Calculated densities of states near the Fermi level for crystals of two elements

For 9 crystals of two elements, the densities of states near the Fermi level were calculated with PBE, using Elk, and the results are collected in the following table. Before the present calculations, all structures were relaxed with PBEsol. The mean atomic mass is included for reference. It is derived from the formula, not from the calculations.

```
crystal             mean atomic mass (u)  DOS within 0.2 eV of the Fermi level (states/eV per atom)
AlNi3 (Cu3Au type)                    51                                                      0.966
FePd3 (Cu3Au type)                    94                                                      0.833
NaPb3 (Cu3Au type)                   161                                                      0.503
TiAg (P4/nmm)                         78                                                      0.477
PdTe2 (CdI2 type)                    121                                                      0.464
TaC (NiAs type)                       96                                                      0.413
TaN (rock salt)                       97                                                      0.404
Ta3Sb (Pm-3n)                        166                                                      0.344
LaB6 (Pm-3m)                          29                                                      0.131
```

AlNi3 shows the highest density of states near the Fermi level in the table (0.966 states/eV per atom), while the lowest belongs to LaB6 (0.131 states/eV per atom). Sorting the crystals by density of states near the Fermi level gives no recognizable order in the mean atomic mass.